The data cover 12 crystals that contain manganese. Their elastic constant C11 and Young's modulus were computed in UPET at the PET-OMat-S level.

```
crystal	C11 (GPa)	Young's modulus (GPa)
MnGaPtRu (F-43m)	252	207.5
MnCu3 (P4/mmm)	157	113.3
MnZnGe (P4/nmm)	159	131.1
MnPtO3 (R3c)	266	151.9
Li6MnCl8 (Fm-3m)	43	42.0
Mn2FeCo (Heusler)	234	237.4
MnFe3Ni3Pd (P4mm)	288	193.4
Mn3Co (P4/mmm)	269	159.1
MnTe2 (Fd-3m)	31	20.3
YTa3Mn3Ge6 (P6mm)	218	197.2
Sc2Mn2N3Cl3 (P-6m2)	142	57.2
MgMnF6 (Fm-3m)	183	102.3
```

As a rule, a higher Young's modulus comes with a higher elastic constant C11. The trend is clear but not strict. Mn2FeCo and MnFe3Ni3Pd go against this tendency. Mn2FeCo has the higher Young's modulus of the two (237.4 GPa against 193.4 GPa). Yet its elastic constant C11 is lower (234 GPa against 288 GPa).

Another exception is the pair of YTa3Mn3Ge6 and MnPtO3. YTa3Mn3Ge6 has the higher Young's modulus, with 197.2 GPa against 151.9 GPa. Yet the elastic constant C11 of YTa3Mn3Ge6 is lower, with 218 GPa against 266 GPa. The Young's modulus ranges from 20.3 GPa for MnTe2 to 237.4 GPa for Mn2FeCo. The calculations cover crystals that may never have been made. Some of them exist only on paper.